## Calculated mean nearest-neighbour distance and band gap for crystals that contain scandium

Below you find the mean nearest-neighbour distance and band gap for 14 crystals that contain scandium. The numbers are calculated values. We used r2SCAN in VASP 6.6.1.

| crystal | structure | mean nearest-neighbour distance (Å) | band gap (eV) |
|---|---|---|---|
| MgSc2Al | Heusler | 3.0008 | 0.000 |
| NaSc2AgTe3Se | P4/mmm | 2.9323 | 0.000 |
| Ca2Sc2As2C | P-6m2 | 2.6024 | 0.177 |
| ScTaS2 | P-6m2 | 2.5033 | 0.000 |
| Mg2ScCuS4 | Amm2 | 2.3845 | 0.610 |
| Sc2GaInCd2C4 | I-42m | 2.3272 | 0.650 |
| Sr3Sc2ZrO9 | P-3m1 | 2.2255 | 0.000 |
| Sc2AlInN4 | Cmmm | 2.1744 | 1.335 |
| Ba2ScNbO6 | Amm2 | 2.1384 | 1.905 |
| YScTi2O6 | P3m1 | 2.1035 | 0.000 |
| ScAgO2 | P6_3/mmc | 2.0851 | 2.559 |
| Sc2CuAgO4 | P-6m2 | 1.9937 | 2.065 |
| ScGa3N4 | Pm | 1.9605 | 2.627 |
| ScNbO4 | I4_1/a | 1.9317 | 3.815 |

The largest mean nearest-neighbour distance belongs to MgSc2Al (3.0008 Å). The smallest mean nearest-neighbour distance belongs to ScNbO4 (1.9317 Å). Crystals with a larger mean nearest-neighbour distance tend to have a smaller band gap. The tendency does not always hold. For Mg2ScCuS4 the mean nearest-neighbour distance is 2.3845 Å, for YScTi2O6 it is 2.1035 Å. The band gap of Mg2ScCuS4 is 0.610 eV, which is larger than the 0.000 eV of YScTi2O6. A similar mean nearest-neighbour distance does not mean a similar band gap. YScTi2O6 and ScAgO2 show this: 2.1035 Å and 2.0851 Å for the mean nearest-neighbour distance, but 0.000 eV and 2.559 eV for the band gap.